The table lists 16 crystals that contain magnesium together with their effective electron mass, formation energy and band gap. All values were calculated with HSE06 in VASP 6.6.1.

```
crystal,structure,electron mass (mₑ),formation energy (eV/atom),band gap (eV)
MgGeSbAs,P-4,0.1,-0.228,1.2
MgSnSbP,I2_12_12_1,0.1,-0.251,1.1
MgZrTlIr,F-43m,0.9,-0.403,1.0
MgBeHg2Te4,P3m1,0.1,-0.438,1.0
NaMg4As2P,P4/mmm,0.4,-0.660,1.4
MgGeS3,R-3,0.5,-0.673,1.9
KMg4As2P,P4/mmm,0.4,-0.745,1.8
Mg2GaAuS4,I-42m,0.2,-1.006,2.5
MgZn2CdS4,I-42m,0.2,-1.030,3.2
SrMg2AsP,P3m1,0.4,-1.091,2.0
Mg3ZnTeSe2S,Amm2,0.2,-1.138,1.8
KLiMgTe2,I-4m2,0.2,-1.169,3.0
MgZnS2,P3m1,0.2,-1.234,3.6
LiMg2AlSe4,I-42m,0.2,-1.330,3.9
CaMg2Se3,P-3m1,0.4,-1.652,3.2
La2MgHfO6,R-3,1.5,-3.524,6.4
```

Next we compare the formation energy with the band gap. Crystals with a higher formation energy mostly have a smaller band gap. An example against the trend is Mg2GaAuS4 compared with Mg3ZnTeSe2S. With -1.006 eV/atom against -1.138 eV/atom, Mg2GaAuS4 has the higher formation energy. Its band gap, however, is larger: 2.5 eV against 1.8 eV.